We use VASP 6.6.1 to calculate, with r2SCAN, the lattice parameter a and elastic constant C11 of 10 crystals of space group P-4m2 that contain germanium. The table collects the results. The formula fixes the mean atomic mass, so no calculation enters it.

```
crystal	mean atomic mass (u)	a (Å)	C11 (GPa)
GeSnPb2	151.44	4.6324	64
HfSiGe2	87.96	4.0105	94
SiGe2Pb	95.14	4.1581	114
Ge3Sn	84.15	4.1739	120
SiGe2Sn	73.01	4.1119	139
Si2GeSn	61.88	4.0813	146
SiGe3	61.49	3.9721	164
Si3Ge	39.22	3.8866	188
Si7Ge	33.65	3.8644	194
Ge3C	57.48	3.6052	200
```

Ge3C has the highest elastic constant C11 in the table, 200 GPa, and GeSnPb2 has the lowest elastic constant C11, 64 GPa. On the whole, the crystals with the higher elastic constant C11 have the lower mean atomic mass. SiGe2Pb and HfSiGe2 break the tendency. The elastic constant C11 is higher for SiGe2Pb (114 GPa, against 94 GPa), while the mean atomic mass is higher for SiGe2Pb (95.14 u, against 87.96 u). If we take the 4 crystals that contain tin, their elastic constant C11 averages 117 GPa. The rest average 159 GPa.